### Computed effective electron mass and isotopically pure lattice thermal conductivity at 300 K for selected crystals of space group I-42d

Using Quantum ESPRESSO with PBEsol, the effective electron mass and isotopically pure lattice thermal conductivity at 300 K were calculated for each of 8 crystals of space group I-42d, and the table records the results.

```
crystal  electron mass (mₑ)  lattice thermal conductivity at 300 K, single isotopes (W/(m K))
NaBO2                   0.6                                                             10.13
InBN2                   0.3                                                             27.18
Al2CO                   0.4                                                             43.16
CuPN2                   0.4                                                             14.06
ZnGeN2                  0.2                                                             67.85
MgGeN2                  0.2                                                             65.76
AgBO2                   0.5                                                              7.75
ScInN2                  0.4                                                             30.84
```

The highest isotopically pure lattice thermal conductivity at 300 K in the table belonged to ZnGeN2, at 67.85 W/(m K), while AgBO2 had the lowest isotopically pure lattice thermal conductivity at 300 K, at 7.75 W/(m K). Crystals with a higher isotopically pure lattice thermal conductivity at 300 K mostly had a smaller effective electron mass, though the tendency was not strict. One exception was Al2CO. Its isotopically pure lattice thermal conductivity at 300 K of 43.16 W/(m K) was higher than the 27.18 W/(m K) of InBN2, but its effective electron mass of 0.4 mₑ was larger than the 0.3 mₑ of InBN2.